## Crystals with the Heusler structure: formation energy and lattice parameter a

The table covers 9 crystals with the Heusler structure. Their formation energy and lattice parameter a were not measured but calculated, using TPSS as implemented in VASP. The column of mean atomic mass was derived from the chemical formula alone and was not calculated.

```
crystal,formation energy (eV/atom),mean atomic mass (u),a (Å)
MnNi2Sn,-0.23,72.76,5.9869
MnRh2Sn,-0.49,94.87,6.2427
MnAlCo2,-0.40,49.95,5.6459
VAlFe2,-0.46,47.40,5.6610
HfVFe2,-0.15,85.28,5.9822
BeAlCo2,-0.43,38.47,5.4394
MnAlCu2,-0.14,52.25,5.8719
MnAg2Sn,0.11,97.35,6.6117
VBeFe2,-0.24,42.91,5.4548
```

In most pairs of crystals, the one with the higher mean atomic mass also had the larger lattice parameter a. Not every pair followed it. MnAlCo2 had a higher mean atomic mass than VAlFe2 (49.95 u against 47.40 u), but a lattice parameter a of 5.6459 Å, which was smaller than the 5.6610 Å of VAlFe2. The lattice parameter a ranged from 5.4394 Å for BeAlCo2 to 6.6117 Å for MnAg2Sn. Of the crystals in the table, 3 contain tin. Their mean lattice parameter a was 6.2804 Å, against 5.6759 Å for the others.